For 9 crystals of three elements, the table reports the mean nearest-neighbour distance, density and formation energy, computed at the HSE06 level in the unnamed plane-wave code.

| crystal | structure | mean nearest-neighbour distance (Å) | density (g/cm³) | formation energy (eV/atom) |
|---|---|---|---|---|
| Nb2VNi | Ama2 | 2.51 | 8.229 | -0.023 |
| LaAlGe | P-6m2 | 2.76 | 5.635 | -0.819 |
| VWB4 | Pmmm | 1.92 | 9.409 | -0.429 |
| TaNb2W5 | I4/mmm | 2.77 | 16.254 | -0.065 |
| LaSiO | R-3m | 2.40 | 5.054 | -2.203 |
| LiBF4 | Cmcm | 1.49 | 2.318 | -3.104 |
| TiZnO3 | R-3 | 1.90 | 5.192 | -2.538 |
| ZrTiO4 | Pc | 1.90 | 5.177 | -3.384 |
| BaNiCu2 | R3m | 2.59 | 6.367 | 0.006 |

In general, a higher formation energy is accompanied by a higher density, with some exceptions. One case that departs from this is BaNiCu2, whose formation energy of 0.006 eV/atom exceeds the -0.429 eV/atom of VWB4, while its density of 6.367 g/cm³ is lower than the 9.409 g/cm³ of VWB4. Within the table, the density is highest for TaNb2W5, at 16.254 g/cm³, and lowest for LiBF4, at 2.318 g/cm³.